### On the minimum direct gap and formation energy of crystals that contain magnesium

The table lists the minimum direct gap and formation energy of 14 crystals that contain magnesium, calculated with HSE06 in VASP. The mean atomic mass requires no calculation of the crystal. It follows from the formula alone.

```
crystal          structure  minimum direct gap (eV)  mean atomic mass (u)  formation energy (eV/atom)
BaMgF4              Cmc2_1                    9.219                    40                       -3.89
MgCN2             P6_3/mmc                    5.448                    16                       -0.68
Mg2V2O7               C2/m                    4.351                    24                       -2.67
MgIn2O4             spinel                    3.555                    45                       -1.98
SrMgO2              P4/mmm                    3.487                    36                       -2.42
Mg2CdSeS2           Cmc2_1                    3.398                    51                       -1.26
BaMg2AsP              P3m1                    2.435                    58                       -1.08
Mg2C          antifluorite                    2.369                    20                        0.21
Sr2MgSb2            Cmc2_1                    1.667                    89                       -1.06
MgAg2GeSe2S2          Fmm2                    1.460                    67                       -0.58
Mg2AsP7                 P1                    1.253                    34                       -0.36
Mg4ZnHgAs4            P3m1                    0.823                    66                       -0.50
MgGeSe3                R-3                    0.810                    67                       -0.56
MgSn2Pb2Se5           Imm2                    0.644                   107                       -0.65
```

The formation energy ranges from -3.89 eV/atom for BaMgF4 to 0.21 eV/atom for Mg2C. As a tendency, the minimum direct gap is smaller in those crystals whose formation energy is higher.

The tendency does not hold for Mg2C and MgSn2Pb2Se5. Although Mg2C has a higher formation energy (0.21 eV/atom, compared with -0.65 eV/atom), its minimum direct gap is larger: 2.369 eV against 0.644 eV. The comparison of MgCN2 with SrMgO2 gives one more exception. The formation energy is higher for MgCN2 (-0.68 eV/atom) than for SrMgO2 (-2.42 eV/atom), whereas MgCN2's minimum direct gap of 5.448 eV is larger than the 3.487 eV found for SrMgO2. Taking the 3 crystals that contain oxygen as a group, their mean formation energy is -2.36 eV/atom, against -0.95 eV/atom for all others.

Whether every one of these crystals can actually be made is not settled by such calculations. Some are known only on paper.